Calculated band gaps of crystals of space group P2

The band gaps given here for 9 crystals of space group P2 were calculated, with PBE as the method and VASP as the code. The geometries used here come from an earlier relaxation with PBEsol. The mean atomic mass is listed for reference and follows from the formula, not from any calculation.

\begin{tabular}{lrr}
\hline
crystal & band gap (eV) & mean atomic mass (u) \\
\hline
SiGeO4 & 4.1 & 27 \\
MgTa2SiO8 & 3.4 & 45 \\
CdCuW2O8 & 0.0 & 56 \\
WMoSi4 & 0.0 & 65 \\
YScTa2O8 & 4.2 & 52 \\
ZnCdW2O8 & 2.9 & 56 \\
Na6WSnO8 & 2.7 & 36 \\
Mn2Fe2Ni7Pt5 & 0.0 & 100 \\
Sn2Pb & 0.0 & 148 \\
\hline
\end{tabular}

Averaged over the 6 crystals that contain oxygen, the band gap is 2.9 eV. For the rest it is 0.0 eV. In most cases, the crystal with the larger band gap has the lower mean atomic mass. Compare YScTa2O8 and Na6WSnO8: YScTa2O8 has a larger band gap, 4.2 eV against 2.7 eV, and still its mean atomic mass of 52 u is higher than the 36 u of Na6WSnO8.